This table holds the minimum direct gap, ionisation energy and electron affinity of 16 films with (010) faces. All values were computed in VASP 6.6.1 at the PBEsol level. These values rest on structures relaxed earlier with PBE.

| crystal | crystal structure | film | minimum direct gap (eV) | ionisation energy (eV) | electron affinity (eV) |
|---|---|---|---|---|---|
| YTaO4(010) | P2/c | 5.5 Å | 4.606 | 7.68 | 3.1 |
| Sn2Pb3S5(010) | C2/m | 4.2 Å | 1.648 | 4.85 | 3.3 |
| SiGe3Sn2(010) | Cm | 4.3 Å, H-capped | 1.907 | 4.95 | 3.3 |
| HfO2(010) | Pca2_1 | 15.1 Å | 3.608 | 7.09 | 3.5 |
| Si2Sn(010) | Imm2 | 12.4 Å, H-capped | 0.537 | 4.45 | 3.9 |
| GeSnTeS(010) | Cm | 8.4 Å | 1.002 | 4.78 | 4.0 |
| GaInS3(010) | Cm | 5.8 Å | 1.940 | 6.24 | 4.4 |
| Al2AsP(010) | Cm | 7.9 Å | 1.458 | 5.57 | 4.4 |
| SiO2(010) | Pna2_1 | 10.7 Å | 3.616 | 8.11 | 4.5 |
| Ga3AlAs4(010) | Cm | 6.1 Å | 0.883 | 5.38 | 4.5 |
| ZnGeN2(010) | Pna2_1 | 16.2 Å | 1.502 | 6.04 | 4.5 |
| MgZn2O3(010) | – | 15 Å, Zn at the surface | 1.530 | 6.16 | 4.7 |
| MgV2O6(010) | C2/m | 6.9 Å | 2.822 | 7.55 | 4.8 |
| AlGaInAs3(010) | Imm2 | 6.2 Å | 0.815 | 5.05 | 4.8 |
| TiO2(010) | Pbca | 9.3 Å | 2.575 | 7.92 | 5.3 |
| GeSnO4(010) | Cmmm | 10.0 Å | 0.848 | 7.23 | 6.4 |

On the whole, the minimum direct gap rises with the ionisation energy: where the ionisation energy is higher, the minimum direct gap tends to be larger too. GeSnO4(010) and SiGe3Sn2(010) go the other way. Although the ionisation energy of GeSnO4(010) is higher (7.23 eV versus 4.95 eV), its minimum direct gap of 0.848 eV is smaller than the 1.907 eV found for SiGe3Sn2(010). Taking only the 7 crystals that contain oxygen, the mean minimum direct gap comes to 2.801 eV, against 1.299 eV for the remaining ones. With an ionisation energy of 7.09 eV for HfO2(010) and 7.23 eV for GeSnO4(010), the two are close in ionisation energy. Their minimum direct gaps, 3.608 eV and 0.848 eV, are not. The minimum direct gap is largest for YTaO4(010) (4.606 eV) and smallest for Si2Sn(010) (0.537 eV).